Formation energy, volume per atom and band gap of crystals of space group P-4m2

Values of formation energy, volume per atom and band gap for 9 crystals of space group P-4m2 are given below. They were computed with the unnamed plane-wave code using r2SCAN.

```
crystal        formation energy (eV/atom)  volume per atom (Å³)  band gap (eV)
WGeC2                               0.679                 12.80            0.0
InCuTe2                            -0.363                 30.36            0.3
Ga3CuAs2Se2                        -0.506                 22.30            0.3
Ti2Al2Cu2PtRh                      -0.727                 14.05            0.0
Zn3CdS4                            -0.942                 20.90            2.2
Zn2SeO                             -1.106                 16.38            0.9
ZnCdO2                             -1.370                 13.86            0.4
CsRb3Pt2Cl12                       -1.501                 28.44            2.2
TaBiO4                             -2.127                 12.38            1.4
```

Of all entries, InCuTe2 has the largest volume per atom, at 30.36 Å³, and TaBiO4 the smallest, at 12.38 Å³. There is no evident relation between formation energy and volume per atom among these crystals. Crystals that contain oxygen (3 entries) have a mean volume per atom of 14.21 Å³, the others one of 21.48 Å³.